# Computed elastic constant C11 and transverse speed of sound for a set of crystals of space group P-4m2

For 10 crystals of space group P-4m2, the elastic constant C11 and transverse speed of sound were calculated with PBEsol in VASP. The values are given below.

\begin{tabular}{lrr}
\hline
crystal & C11 (GPa) & transverse speed of sound (km/s) \\
\hline
InAuSb2 & 70.2 & 0.928 \\
MgScInC2 & 136.5 & 2.985 \\
AlIn3Sb4 & 78.0 & 2.020 \\
GaInBi2 & 62.1 & 1.491 \\
Al2Ga3InP6 & 152.7 & 3.524 \\
AlIn3P4 & 126.4 & 2.861 \\
AlIn3As4 & 103.2 & 2.345 \\
Y2O3 & 197.6 & 3.126 \\
In3CuP2Te2 & 95.3 & 2.141 \\
AlInB2N4 & 476.4 & 5.250 \\
\hline
\end{tabular}

A tendency is seen for the transverse speed of sound to be higher in crystals whose elastic constant C11 is higher. Against the tendency, the transverse speed of sound of InAuSb2 is lower than that of GaInBi2 (0.928 km/s against 1.491 km/s), although InAuSb2 has the higher elastic constant C11 (70.2 GPa against 62.1 GPa).

A steady fall in the transverse speed of sound is found down the group in AlIn3P4 2.861 km/s, AlIn3As4 2.345 km/s, AlIn3Sb4 2.020 km/s. AlInB2N4 has the highest transverse speed of sound (5.250 km/s) and InAuSb2 the lowest transverse speed of sound (0.928 km/s).